Computed minimum direct gaps of crystals that contain tin

I computed minimum direct gaps for 9 crystals that contain tin with BLYP, using Quantum ESPRESSO. The results are in the table. Structural relaxation was done separately, with r2SCAN. The mean atomic mass is not a calculated result. It follows from the formula.

| crystal | structure | mean atomic mass (u) | minimum direct gap (eV) |
|---|---|---|---|
| Sn4PbTe5 | I4/mmm | 132.00 | 0.30 |
| ZrTiSn2S8 | C2/m | 52.75 | 0.17 |
| SiSn | I2_12_12_1 | 73.40 | 0.28 |
| K2GeSnCl6 | Pm | 48.22 | 3.24 |
| SnPb4Se2S3 | I4mm | 120.16 | 0.22 |
| Zn2GeSn2O8 | C2/m | 43.75 | 1.42 |
| Si11Sn | Cm | 35.64 | 0.25 |
| K2GeSnI6 | Pm | 103.09 | 2.15 |
| Cd2GeSn2O8 | C2/m | 50.99 | 0.89 |

The minimum direct gap ranges from 0.17 eV for ZrTiSn2S8 to 3.24 eV for K2GeSnCl6. Sorting by minimum direct gap gives no clear order in the mean atomic mass. I split the table: 4 crystals contain germanium, with a mean minimum direct gap of 1.93 eV. The rest have a mean of 0.24 eV.